Computed Debye temperature and elastic constant C12 for crystals that contain germanium

Using SevenNet at the SevenNet-0 level, we calculated the Debye temperature and elastic constant C12 of 18 crystals that contain germanium. The table summarizes the results.

| crystal | elastic Debye temperature (K) | C12 (GPa) |
|---|---|---|
| Hf2SiGeO8 (I-4) | 520.73 | 182.1 |
| ZrGe2O6 (P-31m) | 631.03 | 145.0 |
| SiGe4SnN8 (R3m) | 654.86 | 145.0 |
| Co3IrSi3Ge (R3) | 377.07 | 142.1 |
| Mg2SiGeO6 (R3) | 732.62 | 140.2 |
| Ti3Co3Si2Ge (P-62m) | 416.14 | 139.6 |
| Ti3Co3SiGe2 (P-6) | 380.18 | 130.2 |
| ScNi2Ge2 (I4/mmm) | 246.26 | 108.0 |
| ScNiGe (P-62m) | 329.99 | 98.1 |
| Hf2SiGeO8 (I-4m2) | 524.95 | 84.1 |
| SiGe (zinc blende) | 342.06 | 58.3 |
| ZnGeAs2 (I-42d) | 215.76 | 51.7 |
| GePb3S4 (P4/mmm) | 223.35 | 50.1 |
| Ga2GeSe (I-42d) | 178.35 | 33.8 |
| Ba3Cu3SiGe2 (R32) | 195.96 | 30.2 |
| Ca6GeSnO2 (P4/mmm) | 351.62 | 29.8 |
| GeSn3TeS7 (R3m) | 220.44 | 20.9 |
| SiGeO4 (I-4) | 374.46 | -19.4 |

Crystals with a higher Debye temperature tend to have a higher elastic constant C12 as well. The trend does not hold for SiGeO4 and ZnGeAs2. Although the Debye temperature of SiGeO4 is higher (374.46 K versus 215.76 K), its elastic constant C12, -19.4 GPa, is lower than that of ZnGeAs2, 51.7 GPa.

For the 3 crystals that contain cobalt, the elastic constant C12 averages 137.3 GPa, compared with 77.2 GPa for the rest. With 182.1 GPa, Hf2SiGeO8 (I-4) shows the highest elastic constant C12. SiGeO4 shows the lowest, with -19.4 GPa. Although Co3IrSi3Ge and SiGeO4 share almost the same Debye temperature (377.07 K, 374.46 K), their elastic constants C12 differ clearly, at 142.1 GPa and -19.4 GPa.